For 12 crystals that contain lead, the table gives the longitudinal speed of sound and reflectance at 589 nm. These are calculated values, obtained with PBEsol in VASP 6.6.1. Calculations of this kind do not tell us whether all of these crystals can actually be made. Some of them exist only on paper.

```
crystal           structure  longitudinal speed of sound (km/s)  reflectance at 589 nm (%)
MoPbO3     cubic perovskite                                5.51                       59.9
PbSe              rock salt                                3.36                       57.7
MgPbP2                I-42d                                4.21                       35.7
CdPbP2                P-4m2                                3.84                       33.9
PbTiO3     cubic perovskite                                6.21                       29.7
ZrTiPb2O6            P4/mmm                                6.02                       26.4
Ti2SnPbO6              I4mm                                4.36                       26.3
PbZrO3     cubic perovskite                                5.88                       24.1
TaAlPb2O6            P4/mmm                                5.87                       23.2
HfPbO3     cubic perovskite                                5.42                       23.2
SnPbO3     cubic perovskite                                5.50                       21.4
SiPb6O8               F-43m                                2.87                       20.5
```

If we sort the crystals by reflectance at 589 nm, their longitudinal speed of sound follows no clear pattern. The reflectance at 589 nm is highest for MoPbO3, at 59.9 %, and lowest for SiPb6O8, at 20.5 %.